## Band gaps of crystals that contain oxygen

We calculated the band gaps of 8 crystals that contain oxygen. The method was HSE06. The calculations ran in the unnamed plane-wave code. The atomic positions and cells had already been relaxed with LDA. The mean atomic mass was not calculated. It is taken from the formula.

```
crystal    structure  band gap (eV)  mean atomic mass (u)
CaZnO2          P3m1            3.3                 34.36
V2Cd2O7         C2/m            3.9                 39.88
ScAl2BiO6     P4/mmm            3.4                 40.39
KLaZr2O6       I-42m            5.4                 45.64
BaSrRu2O6       Imm2            0.0                 52.31
BaTi2PbO6       I4mm            3.1                 53.63
YInCdO4          R3m            2.5                 54.30
InBiTeO2        I4mm            0.0                 96.68
```

Crystals with a larger band gap mostly have a lower mean atomic mass. Compare KLaZr2O6 with CaZnO2. KLaZr2O6 has a band gap of 5.4 eV, CaZnO2 one of 3.3 eV. Still, KLaZr2O6 has a higher mean atomic mass, with 45.64 u against 34.36 u.

Calculations of this kind do not show whether all of these crystals can be made. Some of them exist only on paper.